### Crystals of space group I4/mmm: maximum zone-centre phonon frequency without LO shift, elastic constant C33 and elastic constant C44

I calculated the maximum zone-centre phonon frequency without LO shift, elastic constant C33 and elastic constant C44 of 9 crystals of space group I4/mmm with PBEsol in the unnamed plane-wave code, and the table below lists the results.

| crystal | max. phonon at Γ, no LO shift (cm⁻¹) | C33 (GPa) | C44 (GPa) |
|---|---|---|---|
| TiTaGe | 275.34 | 326.9 | 56.4 |
| CoAuSn | 223.26 | 245.9 | 12.1 |
| Ti3Ru2 | 330.76 | 340.6 | 91.3 |
| V3Cu2 | 318.69 | 303.5 | 68.1 |
| Fe2PdPt5 | 236.29 | 324.9 | 112.0 |
| Ti6Ta | 228.51 | 153.2 | 36.7 |
| ThRu2Si2 | 394.12 | 272.6 | 93.7 |
| YSc4N5 | 633.03 | 405.4 | 155.2 |
| TiW2 | 266.58 | 343.4 | 49.6 |

There is a tendency for the maximum zone-centre phonon frequency without LO shift to be higher in crystals whose elastic constant C44 is higher, but it does not hold for every pair. Compare Fe2PdPt5 with V3Cu2: the first has the higher elastic constant C44 (112.0 GPa against 68.1 GPa) and still the lower maximum zone-centre phonon frequency without LO shift (236.29 cm⁻¹ against 318.69 cm⁻¹). YSc4N5 has the highest maximum zone-centre phonon frequency without LO shift in the table, 633.03 cm⁻¹, and CoAuSn the lowest, 223.26 cm⁻¹.